For 9 crystals of space group Pmm2, the following table gives the volumes per atom as calculated with PBEsol in VASP. We take the mean atomic mass directly from the formula rather than from the calculations.

| crystal | volume per atom (Å³) | mean atomic mass (u) |
|---|---|---|
| CsMg3 | 36.0 | 51.5 |
| Ba2AsP3 | 26.1 | 73.8 |
| AlGa3P4 | 20.2 | 45.0 |
| Mg3ZnS4 | 17.0 | 33.3 |
| TiAl3 | 15.9 | 32.2 |
| Pd4B | 14.0 | 87.3 |
| HfTaNO3 | 10.7 | 70.2 |
| Hf3TiO8 | 10.6 | 59.3 |
| ZrSi3O8 | 9.6 | 25.3 |

- The volume per atom is largest for CsMg3, at 36.0 Å³, and smallest for ZrSi3O8, at 9.6 Å³.
- We find no clear connection between the mean atomic mass and the volume per atom of these crystals.
- The 3 crystals that contain oxygen have a mean volume per atom of 10.3 Å³, the others a mean of 21.5 Å³.